Electron affinity and ionisation energy of films with (001) faces that contain oxygen

Each row is one of 10 films with (001) faces that contain oxygen. The electron affinity and ionisation energy come from calculations with PBE0@PBE. The program was GPAW. Structural relaxation was done first, with PBEsol, not with the method used for the values here.

```
crystal       crystal structure    film  electron affinity (eV)  ionisation energy (eV)
GeSnO4(001)             P-42_1m   6.1 Å                    5.91                     9.7
SiGeO4(001)                P2_1  21.1 Å                    4.30                     9.9
NbNO(001)                P2_1/c   5.1 Å                    4.15                     7.9
MgTa2O6(001)           P4_2/mnm  18.4 Å                    3.74                     9.1
ZnO(001)              rock salt   6.4 Å                    3.64                     6.9
MgWO4(001)                 P2/c   7.4 Å                    3.17                     8.5
MgGeO3(001)                C2/c   5.1 Å                    2.78                     8.1
ZrO2(001)                P2_1/c  10.4 Å                    2.43                     8.6
MgZnO2(001)            I4_1/amd  10.6 Å                    2.39                     6.3
ZrHfO4(001)                P2_1  15.6 Å                    0.95                     6.1
```

The largest electron affinity belongs to GeSnO4(001), with 5.91 eV. The smallest electron affinity belongs to ZrHfO4(001), with 0.95 eV. Here ionisation energy and electron affinity mostly rise together. A higher ionisation energy usually comes with a larger electron affinity.

Compare ZrO2(001) and NbNO(001). ZrO2(001) has the higher ionisation energy, 8.6 eV against 7.9 eV. But its electron affinity, 2.43 eV, is smaller than the 4.15 eV of NbNO(001). The same happens with MgGeO3(001) and ZnO(001). Of the two, MgGeO3(001) has the higher ionisation energy: 8.1 eV as against 6.9 eV. But the electron affinity of MgGeO3(001) is smaller than that of ZnO(001), at 2.78 eV as against 3.64 eV. The mean electron affinity is 4.33 eV for the 3 crystals that contain germanium, and 2.92 eV for the rest.